## Computed values of mean nearest-neighbour distance, density and maximum zone-centre phonon frequency without LO shift across crystals that contain mercury

This section reports calculated mean nearest-neighbour distance, density and maximum zone-centre phonon frequency without LO shift for 8 crystals that contain mercury. All values were obtained with PBE+D3(BJ) as implemented in CP2K.

```
crystal	mean nearest-neighbour distance (Å)	density (g/cm³)	max. phonon at Γ, no LO shift (cm⁻¹)
Hg2SeS (P3m1)	2.6082	7.6	265.00
HgTe (zinc blende)	2.8487	7.7	111.29
HgPbTeSe (R3m)	2.8117	6.7	152.06
HgS2 (Pa-3)	2.2948	6.6	477.47
HgSe2 (Pa-3)	2.5457	7.7	253.44
Hg3SeS2 (I-4m2)	2.5942	7.5	254.83
Hg2TeSe (P3m1)	2.7283	7.7	161.03
HgO2 (Pa-3)	1.7915	8.9	751.49
```

In general, the maximum zone-centre phonon frequency without LO shift is lower where the mean nearest-neighbour distance is larger, with some exceptions. One departure from the trend concerns Hg2SeS and HgSe2. With a mean nearest-neighbour distance of 2.6082 Å, Hg2SeS lies above HgSe2 at 2.5457 Å, but its maximum zone-centre phonon frequency without LO shift, 265.00 cm⁻¹, is higher than that of HgSe2, 253.44 cm⁻¹. Along the series HgO2 1.7915 Å, HgS2 2.2948 Å, HgSe2 2.5457 Å, in which a single element is exchanged for the one below it in its group, the mean nearest-neighbour distance becomes larger at each step.